Computed longitudinal speed of sound, lattice parameter c and band gap of crystals of space group Pm

This page collects 19 crystals of space group Pm together with their longitudinal speed of sound, lattice parameter c and band gap, which we calculated with r2SCAN using VASP.

| crystal | longitudinal speed of sound (km/s) | c (Å) | band gap (eV) |
|---|---|---|---|
| Al2In2BiAs3 | 4.319 | 8.5440 | 0.3 |
| Al2In2SbAs3 | 4.689 | 8.4905 | 0.8 |
| Al3GaAs2P2 | 6.536 | 7.8830 | 1.8 |
| Al3GaSb4 | 4.675 | 7.5299 | 0.9 |
| AlInSbAs | 4.441 | 7.5172 | 0.4 |
| Al2GaInSb2As2 | 4.576 | 7.4080 | 0.0 |
| Al3GaSb3As | 4.881 | 7.3837 | 0.9 |
| Ag6AsPSe8 | 3.107 | 7.3747 | 0.5 |
| In4AsP3 | 4.704 | 7.2779 | 0.8 |
| Al2Ga2Sb2AsP | 5.143 | 7.1982 | 0.2 |
| AlGaSbP | 5.310 | 7.1397 | 0.7 |
| Si7Pb | 6.341 | 6.8591 | 0.0 |
| SiGe | 6.588 | 6.7727 | 0.5 |
| Al4AsP3 | 7.488 | 6.7481 | 2.1 |
| Ga4AsP3 | 5.944 | 6.7142 | 1.5 |
| Si7Ge | 8.194 | 6.6611 | 0.5 |
| Y3AlN4 | 6.339 | 6.6134 | 2.2 |
| AlIn3N4 | 6.271 | 5.9728 | 0.7 |
| AlGa2BP2N2 | 7.979 | 5.8110 | 0.3 |

Sorting the table by lattice parameter c shows the longitudinal speed of sound mostly falling, so crystals with a larger lattice parameter c usually have a lower longitudinal speed of sound. The tendency does not hold for Al3GaAs2P2 and In4AsP3. Although the lattice parameter c of Al3GaAs2P2 is larger (7.8830 Å against 7.2779 Å), its longitudinal speed of sound is higher than that of In4AsP3 (6.536 km/s against 4.704 km/s).